We begin with a table of 7 crystals that contain oxygen, giving the Poisson's ratio, band gap and volume per atom of each as calculated with PBE+U in the program VASP.

| crystal | structure | Poisson's ratio | band gap (eV) | volume per atom (Å³) |
|---|---|---|---|---|
| GeCO4 | F-43m | 0.449 | 2.750 | 15.57 |
| TiSnO3 | cubic perovskite | 0.283 | 1.502 | 12.48 |
| Cu2O | Pn-3m | 0.461 | 0.793 | 13.09 |
| HfSnO3 | cubic perovskite | 0.288 | 1.796 | 14.17 |
| WMoO6 | Amm2 | 0.299 | 1.459 | 14.45 |
| WO3 | Cmcm | 0.310 | 1.300 | 14.37 |
| W2MoO9 | Cmmm | 0.236 | 0.375 | 15.32 |

Of all the crystals listed, Cu2O has the highest Poisson's ratio (0.461) and W2MoO9 the lowest (0.236). In this table there is no clear relation between the Poisson's ratio and the band gap. Averaged over the 3 crystals that contain tungsten, the Poisson's ratio comes to 0.282, compared with 0.370 for the rest.